## Crystals of space group P4/nmm that contain tellurium: density of states near the Fermi level, lattice parameter a and density

This table contains density of states near the Fermi level, lattice parameter a and density of 7 crystals of space group P4/nmm that contain tellurium. The values come from r2SCAN calculations run in the unnamed code.

| crystal | DOS within 0.2 eV of the Fermi level (states/eV per atom) | a (Å) | density (g/cm³) |
|---|---|---|---|
| ThBiTe | 0.464 | 4.53 | 9.98 |
| ThInTe | 0.546 | 4.37 | 8.81 |
| ThAsTe | 0.256 | 4.34 | 8.69 |
| LuTe2 | 0.149 | 4.41 | 8.44 |
| ZrSnTe | 0.210 | 4.09 | 7.61 |
| LaScTe | 0.816 | 4.43 | 6.13 |
| BaCuTe2 | 0.215 | 4.91 | 6.09 |

The lattice parameter a ranges from 4.09 Å for ZrSnTe to 4.91 Å for BaCuTe2. Density and lattice parameter a show no consistent connection in these data.